Effective electron mass and effective hole mass of crystals that contain phosphorus, a worked exercise

For this exercise we take 10 crystals that contain phosphorus and tabulate their effective electron mass and effective hole mass. Every value was calculated with HISS, using the unnamed code.

| crystal | structure | electron mass (mₑ) | hole mass (mₑ) |
|---|---|---|---|
| IrGeP | Pmn2_1 | 0.59 | 0.210 |
| Al6SbAs4P | P3m1 | 0.37 | 0.292 |
| Al2GaIn2P5 | R3m | 0.34 | 0.299 |
| Al3BAs2P2 | Fmm2 | 0.32 | 0.299 |
| Cu3P | ReO3 type | 0.29 | 0.682 |
| Ag3P | ReO3 type | 0.29 | 0.657 |
| Al2Ga4P3N3 | P3m1 | 0.21 | 0.325 |
| Al2Ga4Sb3P3 | P3m1 | 0.20 | 0.228 |
| Cd2Ge2AsP3 | C2 | 0.11 | 0.214 |
| Cd2Ge2As3P | C2 | 0.07 | 0.151 |

The effective hole mass does not follow the effective electron mass in any obvious way here.